All values in the table were calculated with PBEsol in Quantum ESPRESSO and give the gap between filled and empty levels and substitution energy of 9 aluminium-doped crystals that contain nitrogen.

```
crystal	crystal structure	defect	gap between filled and empty levels (eV)	substitution energy (eV)
Si3Ge3N8	C2	Al-doped, cell of 28 atoms	0.00	-1.19
Ga5In3N8	P3m1	Al-doped, cell of 48 atoms	0.22	-1.66
Si2GeN4	P2_1/m	Al-doped, cell of 28 atoms	0.00	-1.00
ScGaInN3	P3m1	Al-doped, cell of 24 atoms	1.62	-1.97
YSc2N3	Immm	Al-doped, cell of 30 atoms	0.03	2.59
SiGe5N8	I-4	Al-doped, cell of 28 atoms	0.00	-1.25
Sc4GaN5	R-3m	Al-doped, cell of 40 atoms	0.23	-2.09
GaN	wurtzite	Al-doped, cell of 36 atoms	2.02	-1.74
Ge3N4	I-43d	Al-doped, cell of 28 atoms	0.00	-1.26
```

For the 4 crystals that contain gallium, the mean gap between filled and empty levels is 1.02 eV, compared with 0.01 eV for the rest. As a tendency, a lower substitution energy is found together with a larger gap between filled and empty levels. Against this tendency, Al-doped YSc2N3 has a larger gap between filled and empty levels than Al-doped SiGe5N8 (0.03 eV and 0.00 eV) and still a higher substitution energy (2.59 eV and -1.25 eV). Al-doped GaN and Al-doped Sc4GaN5 also run counter to the trend, with gap between filled and empty levels values of 2.02 eV and 0.23 eV but substitution energy values of -1.74 eV and -2.09 eV, respectively, i.e., a larger gap between filled and empty levels but a higher substitution energy for Al-doped GaN. All defects are neutral. Their energies are given for exchange of atoms with the pure elements.